### Crystals that contain germanium: maximum zone-centre phonon frequency without LO shift, mean nearest-neighbour distance and minimum optical phonon frequency

The table below gives the calculated maximum zone-centre phonon frequency without LO shift, mean nearest-neighbour distance and minimum optical phonon frequency of 10 crystals that contain germanium, obtained with PET-OMat-S in UPET.

<table>
<tr><th>crystal</th><th>structure</th><th>max. phonon at Γ, no LO shift (cm⁻¹)</th><th>mean nearest-neighbour distance (Å)</th><th>min. optical phonon at Γ (cm⁻¹)</th></tr>
<tr><td>Ge3Sb4</td><td>P6_3/m</td><td>202</td><td>2.7453</td><td>20.97</td></tr>
<tr><td>Au2GePbSe4</td><td>I-4</td><td>223</td><td>2.5628</td><td>-27.31</td></tr>
<tr><td>SrHfRu2Ge2</td><td>Pmn2_1</td><td>244</td><td>2.6287</td><td>54.91</td></tr>
<tr><td>CuGeP2</td><td>I-42d</td><td>344</td><td>2.2921</td><td>96.26</td></tr>
<tr><td>SrAlGe</td><td>P-6m2</td><td>347</td><td>2.8146</td><td>62.91</td></tr>
<tr><td>ZrSi5Ge6</td><td>P3m1</td><td>388</td><td>2.4406</td><td>-26.69</td></tr>
<tr><td>MgCdGe2O4</td><td>R3m</td><td>525</td><td>2.0581</td><td>-82.77</td></tr>
<tr><td>Nb3GeN</td><td>Cmcm</td><td>596</td><td>2.2795</td><td>110.18</td></tr>
<tr><td>WSiGeO6</td><td>P2</td><td>968</td><td>1.7076</td><td>38.39</td></tr>
<tr><td>SiGe2C3</td><td>Cm</td><td>1487</td><td>1.7918</td><td>11.70</td></tr>
</table>

Nb3GeN has the highest minimum optical phonon frequency in the table (110.18 cm⁻¹), and MgCdGe2O4 the lowest minimum optical phonon frequency (-82.77 cm⁻¹). The values give no clear sign that minimum optical phonon frequency and mean nearest-neighbour distance are connected in this set. Negative entries in the phonon table are imaginary frequencies. They show that the structure is not stable as it stands.